**Density of states near the Fermi level and volume per atom for a set of crystals of space group C2/m**

For 10 crystals of space group C2/m, the table gives the density of states near the Fermi level and volume per atom as obtained from PBEsol calculations carried out with GPAW. The mean atomic mass is simply obtained from the formula, whereas the other values come from the calculations.

| crystal | DOS within 0.2 eV of the Fermi level (states/eV per atom) | volume per atom (Å³) | mean atomic mass (u) |
|---|---|---|---|
| ReMo4 | 0.83 | 15.163 | 114 |
| Au4PBrO4 | 0.59 | 16.591 | 96 |
| Li4Mg | 0.50 | 20.318 | 10 |
| ZrTaCo4Si4 | 0.48 | 12.839 | 62 |
| In2Ag2Au3Bi3 | 0.43 | 23.677 | 166 |
| TiAl6Ni | 0.42 | 14.836 | 34 |
| Ni3Sn4 | 0.41 | 17.412 | 93 |
| AlGa | 0.39 | 16.942 | 48 |
| Hf3P4 | 0.22 | 19.547 | 94 |
| WSiGe | 0.17 | 14.171 | 95 |

The largest volume per atom in the table belongs to In2Ag2Au3Bi3 (23.677 Å³), the smallest to ZrTaCo4Si4 (12.839 Å³). The mean atomic mass does not follow the volume per atom in any recognisable way here.